The table lists 9 crystals of four elements together with their transverse speed of sound and shear modulus. All values were calculated with PET-OMAD-S in UPET 0.3.1.

| crystal | transverse speed of sound (km/s) | shear modulus (GPa) |
|---|---|---|
| YScPt2Sb2 (P-4m2) | 2.4 | 53 |
| TiNbSiGe (Pmmm) | 2.8 | 52 |
| SiSnPbC (Pmm2) | 2.1 | 29 |
| AlIn6As2P5 (I4mm) | 2.2 | 28 |
| LiLaGeP2 (Pmmm) | 1.9 | 19 |
| Cd4Ge4As3P5 (Cm) | 1.9 | 18 |
| ZnCd3HgSe5 (Cc) | 1.7 | 17 |
| Cd4Te2SeS (R3m) | 1.6 | 15 |
| KNa3Ag8S6 (Cm) | 1.6 | 14 |

The shear modulus is highest for YScPt2Sb2 (53 GPa) and lowest for KNa3Ag8S6 (14 GPa). Compare the columns for shear modulus and transverse speed of sound. Where the shear modulus is higher, the transverse speed of sound is mostly higher too. The tendency does not hold everywhere. Take YScPt2Sb2 and TiNbSiGe. The shear modulus of YScPt2Sb2 is 53 GPa and that of TiNbSiGe is 52 GPa, so YScPt2Sb2 has the higher shear modulus. Even so, the transverse speed of sound of YScPt2Sb2 is lower than that of TiNbSiGe, 2.4 km/s compared with 2.8 km/s. Averaged over the 3 crystals that contain cadmium, the shear modulus is 17 GPa. Averaged over all other crystals, it is 32 GPa.